The table lists the elastic constant C33, elastic constant C44, Young's modulus and elastic constant C13 of 8 crystals of three elements, calculated with HSEsol in the unnamed plane-wave code.

\begin{tabular}{lrrrrr}
\hline
crystal & structure & C33 (GPa) & C44 (GPa) & Young's modulus (GPa) & C13 (GPa) \\
\hline
ZrTaC2 & P-3m1 & 570.32 & 249.11 & 542.3 & 169.10 \\
ZrNbC2 & P-3m1 & 555.18 & 239.96 & 531.3 & 164.41 \\
NiPd2Sn & P4/mmm & 270.42 & 82.34 & 196.2 & 148.76 \\
HfZn3Ga3 & R-3m & 166.24 & 40.22 & 134.8 & 35.55 \\
HfZn3Al3 & R-3m & 160.29 & 44.26 & 141.3 & 38.39 \\
SrNiF6 & R-3m & 159.02 & 31.14 & 70.1 & 40.68 \\
SrNiCl6 & R-3m & 84.85 & 17.52 & 20.3 & 18.13 \\
SrNiBr6 & R-3m & 63.11 & 14.19 & 16.6 & 13.76 \\
\hline
\end{tabular}

The highest elastic constant C44 in the table belongs to ZrTaC2, at 249.11 GPa. The lowest elastic constant C44 belongs to SrNiBr6, at 14.19 GPa. For all crystals listed, the order of the elastic constant C44 is identical to the order of the Young's modulus. For the 3 crystals that contain strontium, the mean elastic constant C44 is 20.95 GPa. For the remaining crystals it is 131.18 GPa.